Calculated values of the mean nearest-neighbour distance, elastic constant C33 and transverse speed of sound follow for 14 crystals that contain aluminium. The method is r2SCAN, and the program is the unnamed code. The mean atomic mass comes from the formula alone, not from the calculations. These results do not establish that each crystal can be made. Some of the structures exist only on paper.

| crystal | structure | mean nearest-neighbour distance (Å) | mean atomic mass (u) | C33 (GPa) | transverse speed of sound (km/s) |
|---|---|---|---|---|---|
| TaAlIr2 | P4/mmm | 2.64 | 148 | 440.90 | 2.933 |
| Al2CdTe4 | P-42m | 2.68 | 97 | 45.76 | 1.890 |
| AlIn3Sb3P | R3m | 2.60 | 96 | 98.97 | 2.290 |
| AlCuIr | P3m1 | 2.54 | 94 | 355.18 | 2.677 |
| TiAlIrRu | P4mm | 2.61 | 92 | 446.66 | 3.299 |
| TiTaAlRh | P4mm | 2.74 | 90 | 220.15 | 3.015 |
| LaAlGe | I4_1md | 2.74 | 80 | 172.49 | 3.016 |
| Nb3Al2WC2 | P3m1 | 2.33 | 68 | 318.13 | 3.974 |
| Lu2AlGaO6 | R3 | 1.96 | 54 | 187.03 | 3.249 |
| Al4Ni3Ag | P4/mmm | 2.50 | 49 | 204.08 | 3.285 |
| Al4Co2CuRu | I4/mmm | 2.46 | 49 | 250.57 | 4.103 |
| TiAl10W | P312 | 2.76 | 42 | 247.40 | 4.163 |
| TiAl | NiAs type | 2.84 | 37 | 236.92 | 3.769 |
| Al2InCuO4 | P-6m2 | 1.94 | 37 | 520.20 | 4.061 |

A higher transverse speed of sound generally goes with a lower mean atomic mass. An exception: Al4Co2CuRu, with a higher transverse speed of sound than TiAl (4.103 km/s against 3.769 km/s), has a mean atomic mass of 49 u, which is higher than the 37 u of TiAl. The same deviation also occurs for Nb3Al2WC2 and Al4Ni3Ag. With 3.974 km/s, Nb3Al2WC2 has the higher transverse speed of sound of the two (Al4Ni3Ag: 3.285 km/s), yet its mean atomic mass of 68 u is higher than the 49 u of Al4Ni3Ag.